In this exercise we work with 11 crystals of space group Fmm2 that contain silicon, whose lattice parameter c, density and formation energy were computed at the r2SCAN+SOC level in the unnamed plane-wave code.

| crystal | c (Å) | density (g/cm³) | formation energy (eV/atom) |
|---|---|---|---|
| V3WSi2 | 8.15 | 8.1 | −0.40 |
| V3MoSi2 | 8.14 | 6.3 | −0.44 |
| Ta3WSi2 | 8.64 | 13.9 | −0.49 |
| ZrTa2MoSi2 | 8.75 | 10.2 | −0.56 |
| Zr3WSi2 | 9.22 | 8.0 | −0.62 |
| Ta3NbSi2 | 8.73 | 11.9 | −0.63 |
| ZrTa3Si2 | 8.79 | 11.4 | −0.64 |
| HfTa3Si2 | 8.77 | 13.0 | −0.65 |
| TiTa3Si2 | 8.68 | 11.3 | −0.66 |
| Zr3MoSi2 | 9.22 | 6.6 | −0.67 |
| ZrHfTa2Si2 | 8.79 | 11.1 | −0.71 |

- If the rows are compared pairwise, the one with the higher formation energy usually has the smaller lattice parameter c.
- Zr3WSi2 runs against this trend. Its formation energy is higher than that of TiTa3Si2 (−0.62 eV/atom against −0.66 eV/atom), yet its lattice parameter c is larger (9.22 Å against 8.68 Å).
- Among the crystals, 5 contain zirconium. Their mean lattice parameter c is 8.95 Å, while that of the others is 8.52 Å.
- Moving one element down its group yields TiTa3Si2 8.68 Å, ZrTa3Si2 8.79 Å, HfTa3Si2 8.77 Å, but the lattice parameter c does not rise or fall consistently along it.